### Table of transverse speed of sound, elastic constant C11 and minimum optical phonon frequency for crystals that contain oxygen

Recorded below are the transverse speed of sound, elastic constant C11 and minimum optical phonon frequency of 17 crystals that contain oxygen. Every value was calculated with PET-OMAD-S using UPET 0.3.1.

```
crystal      structure  transverse speed of sound (km/s)  C11 (GPa)  min. optical phonon at Γ (cm⁻¹)
Sc3GaO           Pm-3m                              3.71     201.78                              150
Li2TaNbO6          R-3                              3.86     250.48                              −97
K2TaSbO6         Fm-3m                              4.28     379.62                              138
CdO           wurtzite                              1.41     129.92                               48
NaMoSO             R3m                              3.09     182.04                              165
TiO2            rutile                              4.50     240.96                               13
CuScO2            R-3m                              2.62     202.48                              116
Ba3PbO           Pm-3m                              1.91      67.19                               35
Ba3In2Cl2O5     I4/mmm                              2.32     130.36                               15
TiSO             P2_13                              3.67     234.33                              162
KTcO4           I4_1/a                              1.80      33.38                               61
GeO2          P4_12_12                              2.42      40.80                               66
CuRhO2            R-3m                              2.24     208.14                              128
Li2NbVO6           R-3                              4.76     276.77                             −305
ReMoO6            P4mm                              4.33     371.95                               49
SiO2          P4_32_12                              4.09      48.72                               34
In6MoO12           R-3                              3.06     230.09                               66
```

On the whole, the elastic constant C11 is higher where the transverse speed of sound is higher. The tendency fails for SiO2 relative to CuRhO2: the transverse speed of sound is higher for SiO2 (4.09 km/s, as against 2.24 km/s), whereas the elastic constant C11 is lower (48.72 GPa, as against 208.14 GPa). Li2NbVO6 shows the highest transverse speed of sound in the table (4.76 km/s), CdO the lowest (1.41 km/s).

In the phonon table, imaginary frequencies are recorded as negative values. Where such a value occurs, the structure is not stable in the form given.